Below: minimum direct gaps for 11 crystals with the rock-salt structure, as calculated with TASK in GPAW. Geometry: relaxed with r2SCAN prior to the calculations recorded here. The mean atomic mass in the table was not calculated in these runs. It follows from the formula.

```
crystal  minimum direct gap (eV)  mean atomic mass (u)
PbTe                         1.7                   167
GeSe                         0.3                    76
PbSe                         1.4                   143
BaS                          3.8                    85
BaSe                         3.7                   108
BaO                          3.4                    77
LiCl                         9.7                    21
NaCl                         8.8                    29
CaO                          5.6                    28
PbS                          1.4                   120
SrSe                         4.4                    83
```

The minimum direct gap ranged from 0.3 eV for GeSe up to 9.7 eV for LiCl. A larger minimum direct gap tended to go with a lower mean atomic mass in this table. BaSe and GeSe were one exception. Although BaSe had the larger minimum direct gap (3.7 eV, against 0.3 eV for GeSe), its mean atomic mass of 108 u was higher than the 76 u of GeSe. For BaS and BaO the tendency did not hold either. The minimum direct gap was 3.8 eV for BaS and 3.4 eV for BaO, so the minimum direct gap of BaS was larger. The mean atomic mass was 85 u for BaS and 77 u for BaO, so the mean atomic mass of BaS was higher. The series BaO 3.4 eV, BaS 3.8 eV, BaSe 3.7 eV showed no steady rise or fall of the minimum direct gap down the group.